**Results: effective hole mass, effective electron mass and band gap of crystals that contain bromine**

This page collects the effective hole mass, effective electron mass and band gap of 6 crystals that contain bromine, as calculated with PBEsol in PySCF 2.15.1.

| crystal | hole mass (mₑ) | electron mass (mₑ) | band gap (eV) |
|---|---|---|---|
| CsSnBrCl2 (P4/mmm) | 0.047 | 0.1 | 0.3 |
| CsSnBr3 (cubic perovskite) | 0.041 | 0.1 | 0.4 |
| Cs2Au2Br3Cl3 (Fmm2) | 0.118 | 0.1 | 0.4 |
| K2PtI2Br2 (Cmmm) | 1.647 | 0.5 | 0.9 |
| Tl2BrCl (Fd-3m) | 0.362 | 0.3 | 1.9 |
| CaBr2 (rutile) | 1.563 | 0.3 | 4.3 |

The band gap is largest for CaBr2 and smallest for CsSnBrCl2, at 4.3 eV and 0.3 eV respectively. A larger effective electron mass tends to go with a larger band gap, although not in every case.

One exception is K2PtI2Br2 against CaBr2: K2PtI2Br2 has the larger effective electron mass (0.5 mₑ against 0.3 mₑ), yet its band gap is smaller, at 0.9 eV compared with 4.3 eV. Taking only the 3 crystals that contain caesium, the mean band gap is 0.4 eV. For the others it is 2.4 eV.

Band gaps calculated with PBEsol are usually smaller than measured ones.